Calculated density, shear modulus and maximum atomic spin moment of crystals of space group Cmmm

This table holds 10 crystals of space group Cmmm. Each row gives the density, shear modulus and maximum atomic spin moment, calculated with PBEsol in the unnamed plane-wave code.

| crystal | density (g/cm³) | shear modulus (GPa) | max. spin moment of an atom (μB) |
|---|---|---|---|
| MgFeF4 | 3.765 | 34.1 | 3.41 |
| MnCoF4 | 4.299 | 29.8 | 4.16 |
| VPO4 | 4.703 | 151.0 | 1.06 |
| VSnO4 | 5.917 | 105.9 | 0.85 |
| FeTeO4 | 5.979 | 73.8 | 3.54 |
| CrIn2TeO8 | 6.329 | 75.7 | 1.71 |
| NbRuO4 | 6.471 | 79.1 | 0.23 |
| Al3FeNi4 | 6.691 | 61.2 | 2.59 |
| Mn3Cd2Re3Ge4 | 10.187 | 76.0 | 2.81 |
| MnCd2Re5Ge4 | 11.913 | 86.3 | 2.79 |

- VPO4 has the highest shear modulus in the table, at 151.0 GPa. MnCoF4 has the lowest, at 29.8 GPa.
- The table shows a trend. The maximum atomic spin moment is usually smaller in crystals whose shear modulus is higher.
- An exception is VPO4 against NbRuO4. Its shear modulus is higher (151.0 GPa against 79.1 GPa), yet its maximum atomic spin moment is larger (1.06 μB against 0.23 μB).